Distance to the site's neighbours and change in volume per atom for a set of point defects in crystals that contain arsenic

The table below lists the distance to the site's neighbours and change in volume per atom of 13 point defects in crystals that contain arsenic. I calculated all values with PBE in VASP 6.6.1.

| crystal | crystal structure | defect | mean distance to neighbours (Å) | change in volume (%) |
|---|---|---|---|---|
| GaAl3As4 | P2/m | Pb-doped, cell of 32 atoms | 2.877 | 3.25 |
| Al3BSb2As2 | Pmm2 | Ge-doped, cell of 32 atoms | 2.680 | 3.03 |
| Ga2InAsP2 | I-4m2 | Te-doped, cell of 30 atoms | 2.726 | 2.77 |
| ZnSnAs2 | R3m | 12.5% Se | 2.619 | 1.92 |
| AlGaInAs3 | Cm | Hg-doped, cell of 24 atoms | 2.645 | 1.71 |
| GaInSbAs | Pmm2 | 12.5% Ge | 2.642 | 0.77 |
| Ga2InAs3 | P3m1 | Si-doped, cell of 24 atoms | 2.463 | 0.33 |
| TiAs | P6_3/mmc | Ge-doped, cell of 32 atoms | 2.557 | 0.06 |
| Al4SbAsP2 | R3m | Te-doped, cell of 32 atoms | 2.707 | −0.31 |
| Al6Sb3As2P | P3m1 | Si-doped, cell of 48 atoms | 2.433 | −1.30 |
| Ga5InAs6 | Cm | 20% Fe | 2.396 | −1.90 |
| Tl3AsSe3 | R3m | P-doped, cell of 28 atoms | 2.305 | −2.13 |
| Ga3As2P | P3m1 | N-doped, cell of 24 atoms | 2.113 | −3.84 |

Crystals with a larger distance to the site's neighbours mostly have a larger change in volume per atom as well. Among the exceptions I count Te-doped Al4SbAsP2 and ZnSnAs2 with 12.5% Se. Here the crystal with the larger distance to the site's neighbours, Te-doped Al4SbAsP2 (2.707 Å against 2.619 Å), has the smaller change in volume per atom (−0.31 % against 1.92 %). The change in volume per atom ranges from −3.84 % for N-doped Ga3As2P up to 3.25 % for Pb-doped GaAl3As4. The distance to the site's neighbours of Ge-doped Al3BSb2As2 (2.680 Å) is close to that of Te-doped Al4SbAsP2 (2.707 Å). Their changes in volume per atom, 3.03 % and −0.31 %, differ clearly.